### The mean nearest-neighbour distance and Fermi velocity of crystals that contain gold, as calculated

Here are 19 crystals that contain gold with their mean nearest-neighbour distance and Fermi velocity, calculated with PBE using VASP. Keep in mind that the mean atomic mass comes from the formula, not from the calculations.

```
crystal      structure  mean atomic mass (u)  mean nearest-neighbour distance (Å)  mean Fermi velocity (×10⁵ m/s)
Li2AuGe          F-43m                    71                                2.701                            9.57
GaAuSeS            R3m                    94                                2.642                            6.09
Cu3Au            Fm-3m                    97                                2.608                           10.82
Ni2AuSn         P4/mmm                   108                                2.707                            3.68
Zn2AuPd        Heusler                   109                                2.708                           11.24
Zn2Au     antifluorite                   109                                2.647                           10.95
AlAgAu             R3m                   111                                2.684                            9.74
ScAg2Au        Heusler                   114                                2.887                            5.24
TiAu            P4/nmm                   122                                2.737                            4.11
ErAlAu    half-Heusler                   130                                2.867                            1.42
LiAu2        CdI2 type                   134                                2.699                           11.77
In2Au           I4/mmm                   142                                3.031                           11.91
AuPd              R-3m                   152                                2.851                            5.00
InAuPdPt          Pmm2                   153                                2.849                            8.30
InAu              Cmmm                   156                                2.875                            9.13
ScAuHg2        Heusler                   161                                2.982                            7.05
ZrAu2           I4/mmm                   162                                2.930                            2.45
NiAuBi2          P-3m1                   168                                2.773                            6.07
AuBi2         fluorite                   205                                3.066                           12.46
```

AuBi2 has the highest Fermi velocity in the table, at 12.46 ×10⁵ m/s, and ErAlAu the lowest, at 1.42 ×10⁵ m/s. The mean nearest-neighbour distance and the Fermi velocity don't seem to be related in any clear way here. Take Ni2AuSn and LiAu2. Their mean nearest-neighbour distance is almost equal (2.707 Å against 2.699 Å), while their Fermi velocity differs clearly (3.68 ×10⁵ m/s against 11.77 ×10⁵ m/s).